I calculated the minimum direct gaps of 9 crystals that contain tantalum with PBEsol in Quantum ESPRESSO 7.5. The results are in the table. The structures used here were relaxed beforehand with PBE. The mean atomic masses are taken from the formulas and were not calculated.

\begin{tabular}{lrrr}
\hline
crystal & structure & minimum direct gap (eV) & mean atomic mass (u) \\
\hline
TaNbO5 & I4mm & 1.272 & 50.55 \\
TaPb2BiO6 & Fm-3m & 1.012 & 90.03 \\
ScTaO4 & P2/c & 4.012 & 48.32 \\
TaBi3O7 & P-1 & 2.579 & 83.63 \\
TaNbO5 & C2/m & 1.798 & 50.55 \\
LiTaO3 & R-3 & 4.429 & 47.18 \\
TaBiO4 & P-4m2 & 1.423 & 75.65 \\
K6TaNbO16 & C2 & 2.999 & 31.85 \\
LaTaPb2O6 & R-3 & 2.748 & 83.03 \\
\hline
\end{tabular}

- The minimum direct gap ranges from 1.012 eV for TaPb2BiO6 to 4.429 eV for LiTaO3.
- In most cases, the crystal with the higher mean atomic mass has the smaller minimum direct gap.
- Compare TaBi3O7 with TaNbO5 (I4mm): mean atomic mass 83.63 u against 50.55 u, minimum direct gap 2.579 eV against 1.272 eV. The mean atomic mass of TaBi3O7 is higher, and still its minimum direct gap is larger.
- The same kind of exception occurs for LaTaPb2O6 and TaNbO5 (C2/m). Although LaTaPb2O6 has the higher mean atomic mass of the two (83.03 u against 50.55 u), its minimum direct gap is larger: 2.748 eV against 1.798 eV.
- Of the crystals, 3 contain bismuth. Their mean minimum direct gap is 1.671 eV, that of the others 2.876 eV.

These results say nothing about whether every crystal here can be made, and some exist only on paper.